# Table of maximum gap near the Fermi level, change in volume per atom and distance to the site's neighbours for point defects in crystals that contain magnesium

Calculated values only: maximum gap near the Fermi level, change in volume per atom and distance to the site's neighbours of 7 point defects in crystals that contain magnesium, obtained with the unnamed code at the LDA level.

```
crystal	crystal structure	defect	max. gap near the Fermi level (eV)	change in volume (%)	mean distance to neighbours (Å)
MgSiO3	R-3	Au-doped, cell of 70 atoms	3.501	1.7	2.227
Mg6CdO7	R-3m	4.76% Cl	2.349	5.0	2.361
Mg2SeS	C2/m	Br-doped, −2.4% biaxial strain in the (11-20) plane, cell of 36 atoms	1.734	1.4	2.769
MgO	rock salt	6.25% Au	1.710	3.7	2.241
KMgP	Cmme	Ba-doped, −4.5% biaxial strain in the (110) plane, cell of 24 atoms	1.494	0.2	3.476
Mg2ZnCd2HgTe6	C2	16.7% In	0.752	1.0	2.835
Mg5CdTe6	C2	Sb-doped, cell of 36 atoms	0.359	1.2	3.013
```

The maximum gap near the Fermi level ranges from 0.359 eV for Sb-doped Mg5CdTe6 to 3.501 eV for Au-doped MgSiO3. In general, the maximum gap near the Fermi level falls as the distance to the site's neighbours rises, with a few departures. Mg6CdO7 with 4.76% Cl and MgO with 6.25% Au go against this: Mg6CdO7 with 4.76% Cl has the larger distance to the site's neighbours (2.361 Å against 2.241 Å), yet its maximum gap near the Fermi level is larger, 2.349 eV against 1.710 eV. With distances to the site's neighbours of 2.227 Å and 2.241 Å, Au-doped MgSiO3 and MgO with 6.25% Au are close, but their maximum gaps near the Fermi level of 3.501 eV and 1.710 eV are not.